### Density of states near the Fermi level and work function, computed for films that contain silver

The table lists density of states near the Fermi level and work function for 20 films that contain silver. All values were calculated at the r2SCAN level with VASP. Crystal structures were relaxed with PBEsol before these calculations.

```
crystal,crystal structure,film,DOS within 0.2 eV of the Fermi level (states/eV per atom),work function (eV)
CaLaMg2Ag4(110),–,"10 Å, Ca at the surface",0.55,2.8
Sc5NiAg4(110),–,"9 Å, Ag at the surface",0.91,3.5
TiAg(100),P4/nmm,7.2 Å,0.81,3.5
Zr4CuAg(100),C2/m,17.1 Å,0.98,3.8
In3Ag5Au(110),–,"12 Å, In at the surface",0.35,3.9
MgAg3(100),I4/mmm,10.2 Å,0.37,3.9
InAgBi(010),Imm2,6.3 Å,0.50,4.0
MgAgSb(110),half-Heusler,11.4 Å,0.13,4.2
AlCuAg(010),Imm2,4.8 Å,0.37,4.2
ScAgGe(10-10),P-62m,9.8 Å,0.50,4.3
AgRu(11-20),WC type,6.7 Å,0.92,4.3
CuAgSn(100),I4/mmm,8.2 Å,0.34,4.4
CuAg(001),–,"9 Å, Ag at the surface",0.27,4.4
Ag3Sn(100),Pmmn,9.5 Å,0.26,4.4
Al3Ag(010),R-3m,4.3 Å,0.37,4.5
TaAgW3(010),Cm,9.1 Å,0.74,4.8
InAgSe2(100),P4/nmm,5.9 Å,0.56,4.9
AgAu2(0001),–,"14 Å, Au at the surface",0.26,4.9
Ag4Au2Pd21(10-11),–,"11 Å, Au at the surface",1.45,5.1
Ag3SO3(010),–,"9 Å, S at the surface",0.35,5.9
```

Across the listed crystals, density of states near the Fermi level and work function vary without a clear connection.